For 13 crystals of space group Pm, band gap, Poisson's ratio and Young's modulus were calculated with GFN1-xTB using tblite. The results are listed below.

```
crystal      band gap (eV)  Poisson's ratio  Young's modulus (GPa)
Si5PbN8               2.09            0.311                  164.2
HfSi5N8               1.83            0.349                  147.3
ZrSi4GeN8             1.77            0.329                  129.5
Si5SnN8               1.63            0.286                  188.9
ZrSi5N8               1.58            0.346                  141.2
Si5Ge6Sn              0.30            0.294                   91.6
SiGe                  0.16            0.287                   98.1
TaWMo2Se3S5           0.00            0.274                   73.4
Nb2Mo2Se3S3           0.00            0.246                   99.1
ReW3Se6S2             0.00            0.262                   75.2
Nb2Mo2Se5S            0.00            0.247                   98.8
TiMoS4                0.00            0.337                   49.0
Nb2Mo2SeS5            0.00            0.237                  111.8
```

Crystals with a larger band gap mostly have a higher Young's modulus as well. Compare Si5Ge6Sn and Nb2Mo2SeS5: Si5Ge6Sn has the larger band gap (0.30 eV, 0.00 eV), yet its Young's modulus of 91.6 GPa is lower than that of Nb2Mo2SeS5, 111.8 GPa.

Calculations like these say nothing about whether every crystal here can be made, and some are known only on paper.